A table of crystals of space group P-6m2 with volume per atom and Young's modulus

This table lists 7 crystals of space group P-6m2. For each one it gives the volume per atom and Young's modulus. All values were calculated with PET-OMat-S in UPET.

```
crystal	volume per atom (Å³)	Young's modulus (GPa)
Co6AgIr	12.228	184.29
Cu6PtIr	12.737	145.92
MgSnN2	13.328	161.12
Ni2SbAs	16.046	100.96
AgAuSn2	23.995	36.83
Sr2AgPtAs2	24.929	69.27
Rb3BrCl2	39.427	16.68
```

For the Young's modulus, the two ends are Co6AgIr at 184.29 GPa and Rb3BrCl2 at 16.68 GPa. Put the volume per atom next to the Young's modulus. Mostly, when one goes up, the other goes down. Here's an exception. The volume per atom of MgSnN2, 13.328 Å³, is larger than the 12.737 Å³ of Cu6PtIr. Even so, the Young's modulus of MgSnN2 is higher: 161.12 GPa, where Cu6PtIr has 145.92 GPa.